Notes on films that contain carbon: minimum direct gap and electron affinity

Below are 7 films that contain carbon. For each, the minimum direct gap and electron affinity were calculated with LDA, using SIESTA.

| crystal | crystal structure | film | minimum direct gap (eV) | electron affinity (eV) |
|---|---|---|---|---|
| SiC(110) | zinc blende | 6.2 Å, H-capped | 2.42 | 2.9 |
| SnC(110) | zinc blende | 8.9 Å, H-capped | 1.99 | 2.8 |
| In2CO(11-20) | P-6m2 | 3.9 Å | 1.01 | 4.7 |
| MgSnCS(11-20) | R3m | 3.8 Å | 1.01 | 4.5 |
| Sc2SeC(11-20) | R3m | 5.6 Å | 0.97 | 2.7 |
| VTlC2(11-20) | R3m | 3.5 Å | 0.41 | 3.9 |
| GeSn2C(11-20) | P3m1 | 3.9 Å | 0.25 | 4.3 |

At the top of the range lies In2CO(11-20), with an electron affinity of 4.7 eV. At the bottom lies Sc2SeC(11-20), with 2.7 eV. Here the minimum direct gap does not follow the electron affinity in any clear way.